Here I report calculated density, volume per atom and formation energy for 10 crystals that contain arsenic. All values come from vdW-DF-C09 calculations carried out in SIESTA.

| crystal | structure | density (g/cm³) | volume per atom (Å³) | formation energy (eV/atom) |
|---|---|---|---|---|
| Ba3SbAs | Pm-3m | 4.493 | 44.988 | −0.90 |
| GeSbAsSe4 | R3m | 5.888 | 23.579 | −0.08 |
| Zn3SbAs | Pm-3m | 5.926 | 22.013 | 0.51 |
| AlGa3As2P2 | Cm | 4.225 | 22.007 | −0.38 |
| LuAsS4 | I4_1/amd | 4.431 | 23.617 | −0.90 |
| In7As3P4 | R3m | 5.019 | 27.233 | −0.17 |
| GaIn3SbAs3 | Pm | 5.442 | 29.012 | −0.14 |
| AlGaIn2SbAs3 | Cm | 5.070 | 27.546 | −0.22 |
| GaIn3Sb2As2 | R3m | 5.463 | 30.683 | −0.11 |
| AlGaIn2Sb3As | Cm | 5.177 | 30.733 | −0.09 |

I observe a tendency for the density to increase along with the formation energy, with some exceptions. An exception is found for AlGa3As2P2 and Ba3SbAs: the formation energy of AlGa3As2P2 is higher (−0.38 eV/atom against −0.90 eV/atom), yet its density is lower (4.225 g/cm³ against 4.493 g/cm³). Of all entries, Zn3SbAs has the highest density (5.926 g/cm³) and AlGa3As2P2 the lowest (4.225 g/cm³).